### Outward shift of the neighbours, defect formation energy and maximum shift of a host atom of point defects in crystals that contain gallium

12 point defects in crystals that contain gallium with their outward shift of the neighbours, defect formation energy and maximum shift of a host atom, calculated with PET-OMAD-S in UPET.

| crystal | crystal structure | defect | mean outward shift of neighbours (Å) | defect formation energy (eV) | max. shift of a host atom (Å) |
|---|---|---|---|---|---|
| Ga3AlAs4 | P-4m2 | Ga vacancy (site 1 of 2), +1% biaxial strain in the (001) plane, cell of 31 atoms | -0.2 | 3.23 | 0.251 |
| Nb4GaSe8 | F-43m | Nb vacancy, cell of 25 atoms | 0.0 | 2.82 | 0.140 |
| Al2Ga2AsP3 | Pm | As vacancy (next to 4 Ga), cell of 31 atoms | -0.2 | 2.81 | 0.428 |
| GaInAs2 | P-4m2 | As vacancy, +1.5% biaxial strain in the (001) plane, cell of 31 atoms | 0.0 | 2.39 | 0.566 |
| AlGaInP3 | P3m1 | P-on-Ga antisite, cell of 24 atoms | 0.0 | 2.01 | 0.199 |
| TiZnGa2 | P4/mmm | Ti vacancy, cell of 31 atoms | -0.1 | 1.73 | 0.086 |
| GaTlAsP | R3m | As-on-Ga antisite, cell of 28 atoms | 0.1 | 1.60 | 0.119 |
| GaBAs2 | R3m | As-on-Ga antisite, cell of 28 atoms | 0.1 | 1.54 | 0.155 |
| AlGaAu | I-4m2 | Ga-on-Au antisite, +4.5% biaxial strain in the (001) plane, cell of 24 atoms | 0.0 | 1.07 | 0.066 |
| AlGa3As2N2 | Cmm2 | Ga-on-Al antisite, cell of 32 atoms | 0.0 | 0.92 | 0.048 |
| GaInTe2 | R-3m | Ga vacancy, cell of 27 atoms | 0.0 | 0.38 | 0.071 |
| Ga2SbAs | R3m | As-on-Sb antisite (site 1 of 2), cell of 32 atoms | -0.1 | -0.40 | 0.117 |

The highest defect formation energy belongs to the Ga vacancy in Ga3AlAs4 at 3.23 eV, the lowest defect formation energy to the As-on-Sb antisite in Ga2SbAs at -0.40 eV. Defect formation energy and maximum shift of a host atom tend to rise together in this table. For the Ga-on-Au antisite in AlGaAu the defect formation energy is higher than for the As-on-Sb antisite in Ga2SbAs (1.07 eV, -0.40 eV), but the maximum shift of a host atom is smaller (0.066 Å, 0.117 Å). The defect formation energy of the Nb vacancy in Nb4GaSe8 (2.82 eV) is close to that of the As vacancy in Al2Ga2AsP3 (2.81 eV), while their maximum shift of a host atom differs clearly, 0.140 Å against 0.428 Å.

Neutral defects only, with energies taken relative to the pure elements as the source and sink of atoms.